The table lists the maximum atomic spin moment, density of states near the Fermi level and change in volume per atom of 11 point defects in crystals that contain iron. All values were calculated with r2SCAN in the unnamed plane-wave code.

```json
[
  {"crystal": "FeCo3", "crystal structure": "P4/mmm", "defect": "Ni-doped, cell of 32 atoms", "max. spin moment of an atom (μB)": 2.899, "DOS within 0.4 eV of the Fermi level (states/eV per atom)": 0.7, "change in volume (%)": -0.027},
  {"crystal": "Fe", "crystal structure": "bcc", "defect": "3.12% Pd", "max. spin moment of an atom (μB)": 2.884, "DOS within 0.4 eV of the Fermi level (states/eV per atom)": 0.7, "change in volume (%)": 1.002},
  {"crystal": "Fe2As", "crystal structure": "P4/nmm", "defect": "Mn-doped, cell of 24 atoms", "max. spin moment of an atom (μB)": 3.088, "DOS within 0.4 eV of the Fermi level (states/eV per atom)": 0.6, "change in volume (%)": -0.365},
  {"crystal": "GaFe3", "crystal structure": "P6_3/mmc", "defect": "Co-doped, cell of 24 atoms", "max. spin moment of an atom (μB)": 2.709, "DOS within 0.4 eV of the Fermi level (states/eV per atom)": 0.6, "change in volume (%)": -0.203},
  {"crystal": "Fe6Si", "crystal structure": "R-3m", "defect": "Co-doped, cell of 28 atoms", "max. spin moment of an atom (μB)": 2.736, "DOS within 0.4 eV of the Fermi level (states/eV per atom)": 0.6, "change in volume (%)": -0.216},
  {"crystal": "MnFeNi5Pt", "crystal structure": "Pmm2", "defect": "Au-doped, cell of 32 atoms", "max. spin moment of an atom (μB)": 3.689, "DOS within 0.4 eV of the Fermi level (states/eV per atom)": 0.5, "change in volume (%)": 0.544},
  {"crystal": "FeCo", "crystal structure": "CsCl type", "defect": "12.5% Sc", "max. spin moment of an atom (μB)": 2.963, "DOS within 0.4 eV of the Fermi level (states/eV per atom)": 0.4, "change in volume (%)": 3.971},
  {"crystal": "FeCo2Si", "crystal structure": "Heusler", "defect": "Ir-doped, cell of 32 atoms", "max. spin moment of an atom (μB)": 3.157, "DOS within 0.4 eV of the Fermi level (states/eV per atom)": 0.4, "change in volume (%)": 1.680},
  {"crystal": "Fe2O3", "crystal structure": "R-3c", "defect": "Ni-doped, cell of 40 atoms", "max. spin moment of an atom (μB)": 4.072, "DOS within 0.4 eV of the Fermi level (states/eV per atom)": 0.3, "change in volume (%)": 13.725},
  {"crystal": "FeCo2Ge", "crystal structure": "Heusler", "defect": "Ga-doped, cell of 32 atoms", "max. spin moment of an atom (μB)": 3.120, "DOS within 0.4 eV of the Fermi level (states/eV per atom)": 0.2, "change in volume (%)": -0.330},
  {"crystal": "Sr2FeCuSO3", "crystal structure": "P4/nmm", "defect": "12.5% Y", "max. spin moment of an atom (μB)": 3.861, "DOS within 0.4 eV of the Fermi level (states/eV per atom)": 0.2, "change in volume (%)": -0.310}
]
```

A higher density of states near the Fermi level usually goes with a smaller maximum atomic spin moment here. This is a tendency, not a strict rule. Ni-doped FeCo3 has a higher density of states near the Fermi level than Co-doped GaFe3, at 0.7 states/eV per atom against 0.6 states/eV per atom. Yet its maximum atomic spin moment is larger, at 2.899 μB against 2.709 μB.

One more exception comes from Au-doped MnFeNi5Pt and Ga-doped FeCo2Ge. Although the density of states near the Fermi level of Au-doped MnFeNi5Pt is higher at 0.5 states/eV per atom, compared with 0.2 states/eV per atom for Ga-doped FeCo2Ge, the maximum atomic spin moment of Au-doped MnFeNi5Pt is larger at 3.689 μB, compared with 3.120 μB for Ga-doped FeCo2Ge. Of all entries, Ni-doped Fe2O3 shows the largest maximum atomic spin moment (4.072 μB). The smallest maximum atomic spin moment belongs to Co-doped GaFe3 (2.709 μB).